Listed here are 11 films with (001) faces with their maximum atomic spin moment, surface energy and mean nearest-neighbour distance, calculated at the PBEsol level using the unnamed code.

| crystal | crystal structure | film | max. spin moment of an atom (μB) | surface energy (J/m²) | mean nearest-neighbour distance (Å) |
|---|---|---|---|---|---|
| GdGaO3(001) | C2/m | 11.6 Å | 6.75 | 1.72 | 1.94 |
| MnSe2(001) | Pa-3 | 8.7 Å | 2.97 | 0.73 | 2.36 |
| Fe(001) | bcc | 17.0 Å | 2.84 | 3.11 | 2.41 |
| LaMnSi2(001) | Cmcm | 8.0 Å | 2.62 | 1.57 | 2.51 |
| Mg4VO5(001) | I4/m | 4.2 Å | 2.21 | 1.05 | 2.10 |
| CoRh(001) | C2/m | 11.8 Å | 1.90 | 2.65 | 2.50 |
| Co3B(001) | Pnma | 6.5 Å | 1.53 | 3.06 | 1.96 |
| NiPd(001) | C2/m | 13.0 Å | 0.87 | 2.10 | 2.50 |
| HfVO4(001) | P2_1 | 9.9 Å | 0.86 | 2.45 | 1.95 |
| Ni2Pt(001) | Immm | 15.5 Å | 0.83 | 2.35 | 2.51 |
| Sr2VO4(001) | I4/mmm | 6.3 Å | 0.54 | 0.69 | 2.12 |

GdGaO3(001) has the largest maximum atomic spin moment in the table, at 6.75 μB, while Sr2VO4(001) has the smallest, at 0.54 μB. Across this set, the maximum atomic spin moment gives no reliable indication of the mean nearest-neighbour distance.